**Table: mean nearest-neighbour distance and density of states near the Fermi level of crystals with the fcc structure**

Entries: 10 crystals with the fcc structure. Columns: mean nearest-neighbour distance and density of states near the Fermi level, as calculated with SCAN in VASP.

```
crystal,mean nearest-neighbour distance (Å),DOS within 0.2 eV of the Fermi level (states/eV per atom)
Pd,2.753,2.01
Sc,3.274,1.92
Ni,2.445,1.19
Rh,2.672,1.18
W,2.812,1.15
Ta,2.948,1.13
Co,2.474,0.59
Li,3.084,0.47
Zn,2.698,0.29
Cu,2.516,0.28
```

The mean nearest-neighbour distance spans 2.445 Å (Ni) to 3.274 Å (Sc). Across these entries the density of states near the Fermi level and the mean nearest-neighbour distance vary without a clear pattern between them.